How crystals of four elements compare in minimum optical phonon frequency, bulk modulus, band gap and mean nearest-neighbour distance

For 8 crystals of four elements, we calculate the minimum optical phonon frequency, bulk modulus, band gap and mean nearest-neighbour distance with PBEsol, running the calculations in VASP 6.6.1, and collect the results in the table below.

```
crystal     structure  min. optical phonon at Γ (cm⁻¹)  bulk modulus (GPa)  band gap (eV)  mean nearest-neighbour distance (Å)
Zn2Cd3TeS4      I-4m2                               25                  62            0.4                                 2.45
Al2B2SbAs3         Cm                               27                  64            0.0                                 2.21
LuSc2InN4        P2/m                              109                 196            0.6                                 2.26
RbSn2AsBr2      P-6m2                               44                  32            0.0                                 3.11
RbKIBr         P4/mmm                               28                  13            4.0                                 3.46
Al2BSbAs2        Imm2                               91                  80            0.7                                 2.25
Zn5TeSeS3        Imm2                               43                  66            1.1                                 2.39
Al3In2AsP4       Imm2                               59                  76            1.4                                 2.41
```

Where the bulk modulus is higher, the minimum optical phonon frequency tends to be higher too. With a bulk modulus of 62 GPa, Zn2Cd3TeS4 outranks RbKIBr at 13 GPa. Its minimum optical phonon frequency, however, comes out lower: 25 cm⁻¹ for Zn2Cd3TeS4 against 28 cm⁻¹ for RbKIBr. Another exception involves Al2B2SbAs3 and RbSn2AsBr2. The bulk modulus of Al2B2SbAs3 is higher, at 64 GPa compared with 32 GPa, but its minimum optical phonon frequency is lower: 27 cm⁻¹ versus 44 cm⁻¹. LuSc2InN4 has the highest minimum optical phonon frequency in the table, 109 cm⁻¹, while Zn2Cd3TeS4 has the lowest, 25 cm⁻¹.

As a rule, band gaps calculated with PBEsol fall below measured band gaps.